**Crystals that contain phosphorus: calculated effective hole mass and band gap**

The effective hole mass and band gap in this table belong to 10 crystals that contain phosphorus and result from calculations with LAK in VASP 6.6.1. All calculations use geometries relaxed beforehand with r2SCAN. Unlike the other columns, the mean atomic mass comes from the chemical formula, not from a calculation.

| crystal | structure | mean atomic mass (u) | hole mass (mₑ) | band gap (eV) |
|---|---|---|---|---|
| CsK3P2O6F2 | Pmn2_1 | 31.87 | 3.976 | 4.89 |
| Al6AsP5 | Cm | 32.64 | 0.372 | 2.30 |
| Al3GaInP5 | R3m | 42.04 | 0.410 | 1.87 |
| AlGaIn2P4 | R3m | 56.28 | 0.307 | 1.70 |
| AlGaIn3P5 | R3m | 59.60 | 0.282 | 1.64 |
| SnP2H5CI3 | Amm2 | 48.20 | 0.787 | 1.51 |
| AlGa3TlP5 | R3m | 59.54 | 0.319 | 1.37 |
| GaIn2AsP2 | Cm | 72.71 | 0.200 | 1.34 |
| In8As5P3 | P2 | 86.63 | 0.145 | 0.90 |
| In8As5P3 | Pm | 86.63 | 0.153 | 0.87 |

CsK3P2O6F2 has the largest effective hole mass in the table, 3.976 mₑ, and In8As5P3 (P2) has the smallest, 0.145 mₑ. In general, a higher mean atomic mass goes with a smaller effective hole mass in this table. Compare SnP2H5CI3 and Al6AsP5: the mean atomic mass is 48.20 u for SnP2H5CI3 and 32.64 u for Al6AsP5, while the effective hole mass is 0.787 mₑ and 0.372 mₑ. So SnP2H5CI3 has the higher mean atomic mass but a larger effective hole mass. If you average the effective hole mass over the 6 crystals that contain indium, you get 0.249 mₑ. For the remaining crystals you get 1.363 mₑ.